Calculated density of states near the Fermi level and maximum atomic spin moment of crystals of two elements

The table below lists the density of states near the Fermi level and maximum atomic spin moment of 14 crystals of two elements, calculated with AM05 in Quantum ESPRESSO. Prior to these calculations, all structures were relaxed with PBEsol. The column for mean atomic mass is derived from the chemical formulae rather than from the calculations.

| crystal | structure | DOS within 0.2 eV of the Fermi level (states/eV per atom) | mean atomic mass (u) | max. spin moment of an atom (μB) |
|---|---|---|---|---|
| VO2 | P4_2/mnm | 0.51 | 27.65 | 0.8 |
| VO2 | rutile | 0.54 | 27.65 | 0.8 |
| MoO2 | P4_2/mnm | 0.67 | 42.65 | 1.0 |
| FeP | Pnma | 0.33 | 43.41 | 0.6 |
| ScCo5 | P6/mmm | 1.43 | 56.60 | 1.6 |
| FeCo | R-3m | 1.15 | 57.39 | 2.4 |
| FeCo | Cmmm | 0.88 | 57.39 | 2.6 |
| Fe3Co5 | Pm | 0.81 | 57.78 | 2.6 |
| FeCo3 | Cu3Au type | 1.29 | 58.16 | 2.4 |
| GaFe3 | P6_3/mmc | 0.64 | 59.31 | 2.2 |
| YCo5 | P6/mmm | 1.51 | 63.93 | 1.6 |
| Ni2Pd | P-6m2 | 1.96 | 74.60 | 0.8 |
| NiPd | R-3m | 1.61 | 82.56 | 0.8 |
| NiPt | P4/mmm | 1.49 | 126.89 | 0.8 |

The highest density of states near the Fermi level in the table belongs to Ni2Pd, with 1.96 states/eV per atom. At the other end of the range lies FeP, with 0.33 states/eV per atom. A positive relation between density of states near the Fermi level and mean atomic mass is apparent. Crystals whose density of states near the Fermi level is higher generally have a higher mean atomic mass, though not in every case.

ScCo5 and GaFe3 go against this tendency. ScCo5 has the higher density of states near the Fermi level of the two (1.43 states/eV per atom against 0.64 states/eV per atom). Yet its mean atomic mass is lower: 56.60 u against 59.31 u. Crystals that contain nickel, 3 in number, show a mean density of states near the Fermi level of 1.69 states/eV per atom, while the others show 0.89 states/eV per atom. With density of states near the Fermi level values of 1.51 states/eV per atom and 1.49 states/eV per atom, YCo5 and NiPt are almost indistinguishable in this respect, whereas their mean atomic mass values, 63.93 u and 126.89 u, are clearly distinct.